For this exercise we took 19 crystals that contain strontium and calculated their effective electron mass and minimum direct gap with PBEsol, using SIESTA 5.4.2. The results are in the table. We did not relax the structures in this step. They had already been relaxed with r2SCAN. The mean atomic mass in the table was not a result of the calculations. It followed directly from the chemical formula.

| crystal | structure | electron mass (mₑ) | minimum direct gap (eV) | mean atomic mass (u) |
|---|---|---|---|---|
| Sr2HfTiO6 | Amm2 | 1.736 | 2.859 | 49.8 |
| Sr2TaBiO6 | Amm2 | 1.488 | 3.537 | 66.1 |
| Ba3SrNb2O9 | P-3m1 | 0.816 | 2.907 | 55.3 |
| SrCaHf2O6 | I-42m | 0.812 | 4.110 | 58.1 |
| Sr2HfSiO6 | Fm-3m | 0.661 | 4.170 | 47.8 |
| Sr3Hf2TiO9 | P4/mmm | 0.661 | 2.150 | 54.1 |
| SrCO3 | R-3c | 0.653 | 4.781 | 29.5 |
| BaSrTi2O6 | Pmm2 | 0.621 | 2.076 | 41.7 |
| SrCaHf2O6 | P4mm | 0.574 | 3.884 | 58.1 |
| Sr2ZrHfO6 | P4/mmm | 0.485 | 3.644 | 54.1 |
| SrCaZr2O6 | P4/mmm | 0.483 | 3.525 | 40.6 |
| Sr3Hf2O7 | I4/mmm | 0.481 | 3.785 | 61.0 |
| BaSrZr2O6 | P4/mmm | 0.474 | 3.402 | 50.3 |
| Sr2CaHf3O9 | P4/mmm | 0.469 | 3.920 | 59.7 |
| Sr3HfSnO7 | I4mm | 0.427 | 3.238 | 56.0 |
| Sr2HgB2O6 | R-3m | 0.383 | 1.564 | 44.9 |
| Sr2HfGeO6 | Fm-3m | 0.365 | 4.425 | 52.2 |
| Sr2SnO4 | I4/mmm | 0.347 | 3.006 | 51.1 |
| Sr2HfSnO6 | Fm-3m | 0.339 | 3.890 | 56.8 |

Of all the crystals, SrCO3 had the largest minimum direct gap (4.781 eV), while Sr2HgB2O6 had the smallest (1.564 eV). In this set of crystals, the minimum direct gap told us little about the mean atomic mass. We saw no clear pattern between them. We then looked at a series in which one element moved down its group while the rest stayed the same: Sr2HfSiO6 4.170 eV, Sr2HfGeO6 4.425 eV, Sr2HfSnO6 3.890 eV. Here the minimum direct gap went up at some steps and down at others. We compared Sr2TaBiO6 and SrCaZr2O6, which had nearly the same minimum direct gap: 3.537 eV and 3.525 eV. Their mean atomic mass came out clearly different, at 66.1 u and 40.6 u. Averaged over the 3 crystals that contain titanium, the minimum direct gap was 2.362 eV. Averaged over the others, it was 3.612 eV.